Maximum shift of a host atom and density of states near the Fermi level across a set of point defects in crystals that contain tungsten

The table below lists the maximum shift of a host atom and density of states near the Fermi level of 8 point defects in crystals that contain tungsten, which I calculated with PBE in Quantum ESPRESSO 7.5.

<table>
<tr><th>crystal</th><th>crystal structure</th><th>defect</th><th>max. shift of a host atom (Å)</th><th>DOS within 0.4 eV of the Fermi level (states/eV per atom)</th></tr>
<tr><td>TaWCN</td><td>Pmm2</td><td>N-on-C antisite, cell of 32 atoms</td><td>0.0</td><td>0.09</td></tr>
<tr><td>WMoN2</td><td>P-6m2</td><td>Mo-on-W antisite, +1% biaxial strain in the (0001) plane, cell of 36 atoms</td><td>0.0</td><td>0.58</td></tr>
<tr><td>TaW2N3</td><td>P-6m2</td><td>N vacancy (next to 3 Ta and 3 W), cell of 23 atoms</td><td>0.1</td><td>0.39</td></tr>
<tr><td>PtW</td><td>P4/mmm</td><td>Pt vacancy, cell of 31 atoms</td><td>0.1</td><td>0.73</td></tr>
<tr><td>Ru6WMo</td><td>P-6m2</td><td>W-on-Ru antisite (site 2 of 2), cell of 24 atoms</td><td>0.1</td><td>0.92</td></tr>
<tr><td>TiWSi4</td><td>F222</td><td>Si vacancy (next to 5 Si, 3 Ti and 2 W), cell of 35 atoms</td><td>0.2</td><td>0.34</td></tr>
<tr><td>W2Si3Ge</td><td>Amm2</td><td>Si vacancy (next to 5 Si and 5 W), cell of 35 atoms</td><td>0.2</td><td>0.30</td></tr>
<tr><td>WMoSi2</td><td>P-6m2</td><td>Si-on-W antisite, cell of 36 atoms</td><td>0.4</td><td>0.42</td></tr>
</table>

In terms of density of states near the Fermi level, the W-on-Ru antisite in Ru6WMo was at the top with 0.92 states/eV per atom and the N-on-C antisite in TaWCN at the bottom with 0.09 states/eV per atom. There was no clear trend between the maximum shift of a host atom and the density of states near the Fermi level in this set. Taking only the 3 crystals that contain molybdenum, I got a mean density of states near the Fermi level of 0.64 states/eV per atom. The others gave a mean of 0.37 states/eV per atom.